The following table gives calculated values for the formation energy, maximum zone-centre phonon frequency without LO shift and minimum optical phonon frequency of 9 crystals that contain tin. The calculations were carried out in MACE with MACE-MPA-0.

| crystal | structure | formation energy (eV/atom) | max. phonon at Γ, no LO shift (cm⁻¹) | min. optical phonon at Γ (cm⁻¹) |
|---|---|---|---|---|
| SrCaSn2O6 | Amm2 | -2.2965 | 733.78 | -90 |
| Sn2TeSe | P4/mmm | -0.3461 | 81.49 | -70 |
| Zr2NbSnO8 | P-4m2 | -2.7867 | 625.39 | -66 |
| ZrSn2Pb3O9 | Cmm2 | -1.8805 | 696.98 | -64 |
| Zn2CdSnO4 | P3m1 | -1.2929 | 512.01 | 17 |
| Si4Ge3Sn3 | Imm2 | 0.1027 | 355.71 | 34 |
| CdSnP2 | I-42d | -0.1101 | 313.93 | 52 |
| Cu2AgSn | P2_1/m | 0.0439 | 167.47 | 62 |
| SiSn2N4 | spinel | -0.1238 | 707.52 | 90 |

Broadly speaking, the minimum optical phonon frequency increases with the formation energy in this set, so that a higher formation energy generally means a higher minimum optical phonon frequency. The trend does not hold for Si4Ge3Sn3 and SiSn2N4. Although the formation energy of Si4Ge3Sn3 is higher (0.1027 eV/atom compared with -0.1238 eV/atom), its minimum optical phonon frequency of 34 cm⁻¹ is lower than the 90 cm⁻¹ of SiSn2N4. Sn2TeSe and ZrSn2Pb3O9 likewise do not follow the pattern. Of the two, Sn2TeSe has the higher formation energy (-0.3461 eV/atom, compared with -1.8805 eV/atom for ZrSn2Pb3O9). Its minimum optical phonon frequency, however, is lower, with -70 cm⁻¹ for Sn2TeSe and -64 cm⁻¹ for ZrSn2Pb3O9. Averaged over the 4 crystals that contain oxygen, the formation energy comes to -2.0642 eV/atom, compared with -0.0867 eV/atom for the others. Beginners should take care when reading the phonon frequencies in this table. A negative entry does not describe an ordinary vibration but stands for an imaginary frequency, which means that the structure is not stable in the form given.